Calculations with PBE in VASP 6.6.1 were carried out for 10 crystals that contain boron, and the resulting volume per atom and density are collected in the table. No calculation is needed for the mean atomic mass, which is fixed by the formula of each crystal.

```
crystal          mean atomic mass (u)  volume per atom (Å³)  density (g/cm³)
BC7 (P-4m2)                        12                  5.93              3.3
BC (Pmmm)                          11                  6.27              3.0
B4N3 (P-43m)                       12                  6.70              3.0
AlB2H2 (Immm)                      10                  7.74              2.2
GeB4P (P6/mmm)                     24                 10.08              4.0
Ru5B3 (P-6m2)                      67                 11.12             10.0
CaScB2 (P4/mmm)                    27                 14.92              3.0
HfBO (P6_3/mmc)                    68                 17.18              6.6
Ba2B5 (P6/mmm)                     47                 18.32              4.3
LaB (rock salt)                    75                 22.68              5.5
```

On the whole, mean atomic mass increases along with volume per atom: where the volume per atom is larger, the mean atomic mass is usually higher too. Exceptions exist, such as AlB2H2 compared with BC7. The volume per atom of AlB2H2 (7.74 Å³) is larger than that of BC7 (5.93 Å³), but its mean atomic mass (10 u) is lower than 12 u. The largest volume per atom in the table is found for LaB (22.68 Å³), and the smallest volume per atom for BC7 (5.93 Å³).